The table below lists the volume per atom, density, transverse speed of sound and elastic constant C33 of 12 crystals that contain nickel, all calculated with EAM in LAMMPS 22 Jul 2025.

| crystal | volume per atom (Å³) | density (g/cm³) | transverse speed of sound (km/s) | C33 (GPa) |
|---|---|---|---|---|
| FeCoNi (I4mm) | 11.204 | 8.57 | 2.566 | 174 |
| AlNiCu3 (R3m) | 12.576 | 7.30 | 1.996 | 178 |
| FeCoNi2 (P4/mmm) | 11.148 | 8.65 | 2.712 | 197 |
| Ni3Ag2 (R-3m) | 13.836 | 9.40 | 1.999 | 214 |
| CoNi3Ag4 (R3m) | 14.438 | 9.58 | 2.067 | 215 |
| Co3NiCu8Ag4 (P3m1) | 13.290 | 9.18 | 1.880 | 230 |
| Co3Ni3Pt2 (P-4m2) | 11.650 | 13.24 | 2.139 | 242 |
| Ta7Ni6 (R-3m) | 14.242 | 14.52 | 1.676 | 245 |
| Ni2Pd (P-3m1) | 12.482 | 9.93 | 2.319 | 249 |
| FeNiPt2 (P3m1) | 12.919 | 16.22 | 1.821 | 272 |
| Fe3NiPdPt (P3m1) | 12.114 | 12.06 | 2.288 | 328 |
| Fe2Ni5 (R-3m) | 10.898 | 8.82 | 2.947 | 443 |

Across the table, the transverse speed of sound ranges from 1.676 km/s for Ta7Ni6 to 2.947 km/s for Fe2Ni5. There is a general tendency for the volume per atom to be smaller where the transverse speed of sound is higher. CoNi3Ag4 and FeNiPt2 go against this tendency: with a transverse speed of sound of 2.067 km/s, CoNi3Ag4 exceeds FeNiPt2 (1.821 km/s) in this respect, yet its volume per atom, 14.438 Å³, is larger than that of FeNiPt2, 12.919 Å³. The mean transverse speed of sound is 2.467 km/s among the 5 crystals that contain iron and 2.011 km/s among those that do not.